### Crystals of space group Immm that contain carbon: mean nearest-neighbour distance, lattice parameter b and density

Values: mean nearest-neighbour distance, lattice parameter b and density of 14 crystals of space group Immm that contain carbon, obtained from MACE-MPA-0 calculations run in MACE 0.3.16. The column of mean atomic mass is taken from the formula alone.

\begin{tabular}{lrrrr}
\hline
crystal & mean nearest-neighbour distance (Å) & b (Å) & density (g/cm³) & mean atomic mass (u) \\
\hline
Zr3CN2 & 2.3072 & 4.622 & 6.968 & 52 \\
Hf3CN2 & 2.2664 & 4.543 & 13.436 & 96 \\
HfTa4C5 & 2.2403 & 4.496 & 14.043 & 96 \\
TaNb2C3 & 2.2367 & 4.495 & 9.820 & 67 \\
Ta2Nb3C5 & 2.2355 & 4.492 & 10.265 & 70 \\
Ta2NbC3 & 2.2300 & 4.484 & 12.047 & 82 \\
Ta6NbC7 & 2.2294 & 4.476 & 13.356 & 90 \\
TiNb2C3 & 2.2066 & 4.441 & 6.794 & 45 \\
Ta3W2C5 & 2.2065 & 4.430 & 14.775 & 97 \\
Ta2CrC3 & 2.1534 & 4.371 & 12.014 & 75 \\
Nb2VCN2 & 2.1327 & 4.350 & 7.394 & 46 \\
Ti3CN2 & 2.1232 & 4.254 & 5.254 & 31 \\
Sc3RhC4 & 1.8800 & 4.585 & 5.069 & 36 \\
Sc3FeC4 & 1.8669 & 4.424 & 4.463 & 30 \\
\hline
\end{tabular}

Of all entries, Zr3CN2 has the largest lattice parameter b, at 4.622 Å, while Ti3CN2 has the smallest, at 4.254 Å. Crystals with a larger lattice parameter b mostly have a larger mean nearest-neighbour distance as well. Compare Sc3RhC4 and Ta6NbC7: the lattice parameter b is 4.585 Å against 4.476 Å, so larger for Sc3RhC4, but the mean nearest-neighbour distance of Sc3RhC4, 1.8800 Å, is smaller than the 2.2294 Å of Ta6NbC7. For Ti3CN2 4.254 Å, Zr3CN2 4.622 Å, Hf3CN2 4.543 Å, where only one element changes down its group, the lattice parameter b follows no single direction.